Crystals of space group R-3m compared by transverse speed of sound, minimum optical phonon frequency and longitudinal speed of sound

For 9 crystals of space group R-3m, the table gives transverse speed of sound, minimum optical phonon frequency and longitudinal speed of sound. The values come from optB88-vdW calculations that I run in CP2K.

```
crystal	transverse speed of sound (km/s)	min. optical phonon at Γ (cm⁻¹)	longitudinal speed of sound (km/s)
HgPbTe2	1.2	36.3	2.60
LaTlTe2	1.6	42.3	2.89
CsLaTe2	1.8	54.7	3.11
CsBiS2	2.0	42.5	3.61
LaTlS2	2.0	42.0	3.63
HfGeN2	3.4	-155.2	5.74
GeSnN2	3.3	-160.5	5.78
ZrGeN2	4.0	-148.3	6.88
LiAlS2	4.4	182.5	7.13
```

The longitudinal speed of sound tells you little about the minimum optical phonon frequency here. The two show no clear link in this table. The crystals that contain germanium (3 of them) have a mean minimum optical phonon frequency of -154.7 cm⁻¹, the others one of 66.7 cm⁻¹. Keep in mind that the table gives imaginary phonon frequencies as negative values. A structure with such a frequency is not stable in this form.